Band gaps of crystals that contain beryllium

The rows hold 10 crystals that contain beryllium. Their band gaps are calculated values, obtained with PBEsol in VASP. Mean atomic mass comes from the formula alone, not from the calculations.

| crystal | structure | mean atomic mass (u) | band gap (eV) |
|---|---|---|---|
| ZnBeHgTe3 | Cm | 109.6 | 0.948 |
| Be2CdTe3 | C222 | 85.5 | 0.603 |
| VBeFe2 | Heusler | 42.9 | 0.000 |
| Ti4Be3Ru | Im-3m | 39.9 | 0.000 |
| BeCo | CsCl type | 34.0 | 0.000 |
| LiBeSb | P6_3mc | 45.9 | 0.804 |
| BeSnAs2 | I-42d | 69.4 | 0.587 |
| ZnBe2Cd3S6 | P1 | 51.1 | 1.922 |
| ZnBe2CdTe4 | Cm | 88.3 | 1.748 |
| BeAl2SiN4 | I-42m | 18.4 | 3.271 |

Here the band gap of a crystal does not help to predict its mean atomic mass.

Whether each of these crystals can be made is not shown by such calculations. Some are purely hypothetical.